**Table of formation energy and bulk modulus for crystals of three elements**

We calculated the formation energy and bulk modulus of 18 crystals of three elements with PBE. The calculations were run in the unnamed code. The results are in the table.

| crystal | formation energy (eV/atom) | bulk modulus (GPa) |
|---|---|---|
| WMo2Sn6 (C222) | 0.3011 | 125.36 |
| SiGe2Sn (Cm) | 0.0665 | 56.74 |
| NbWMo2 (Cmm2) | -0.0539 | 246.61 |
| W2MoN3 (Cm) | -0.1630 | 360.27 |
| W2Si3Ge (Amm2) | -0.2136 | 206.07 |
| Ga2SbAs (R3m) | -0.2242 | 50.97 |
| B2PN (P-4m2) | -0.2715 | 220.51 |
| Ga3AlAs4 (P-4m2) | -0.3815 | 62.77 |
| TaAlCo2 (P4/mmm) | -0.3826 | 200.03 |
| LaAl3Hg (I4mm) | -0.3954 | 70.67 |
| Ga5AsP4 (Imm2) | -0.4123 | 73.36 |
| Al3CuPt (P3m1) | -0.6019 | 124.24 |
| ScAlP2 (P3m1) | -0.7530 | 69.29 |
| Mg3TeS2 (P3m1) | -1.1911 | 45.38 |
| InAsO4 (Cmmm) | -1.2097 | 162.45 |
| Ge2Sn3O10 (Cmmm) | -1.5684 | 183.21 |
| Sc2VN3 (P-3m1) | -1.5911 | 233.22 |
| LaLu3S4 (Pm-3m) | -1.8314 | 94.58 |

In this table, the bulk modulus and the formation energy do not seem to be related. Taking only the 3 crystals that contain molybdenum, the mean formation energy is 0.0281 eV/atom. Taking all the others, it is -0.7307 eV/atom.